**A comparison of elastic constant C13, minimum optical phonon frequency and elastic constant C11 in crystals that contain nickel**

This section looks at 8 crystals that contain nickel. For each of them, the elastic constant C13, minimum optical phonon frequency and elastic constant C11 were calculated with PET-OMat-S, using UPET 0.3.1.

| crystal | structure | C13 (GPa) | min. optical phonon at Γ (cm⁻¹) | C11 (GPa) |
|---|---|---|---|---|
| Co2NiCu | I4/mmm | 143.0 | 180 | 233.8 |
| FeCo4Ni3 | P-4m2 | 153.1 | 157 | 254.2 |
| Ni3Sb | R-3m | 133.1 | 104 | 121.1 |
| AlCoNi2 | R3m | 86.7 | 104 | 274.3 |
| FeNiPtW | P4mm | 175.9 | 98 | 399.9 |
| Al6Ni2Ru | P-3m1 | 88.0 | 78 | 163.4 |
| NaScNi4Si2 | P-6m2 | 19.4 | 71 | 198.5 |
| Mn3NiAs | P4/mmm | 17.4 | -146 | 242.7 |

When the crystals are compared, those with a higher elastic constant C13 usually also show a higher minimum optical phonon frequency, though there may be exceptions. An exception is FeNiPtW: its elastic constant C13 is higher than that of Co2NiCu (175.9 GPa against 143.0 GPa), yet its minimum optical phonon frequency is lower (98 cm⁻¹ against 180 cm⁻¹). A negative entry in the phonon table should be read as an imaginary frequency. Its presence tells us that this form of the structure is not stable.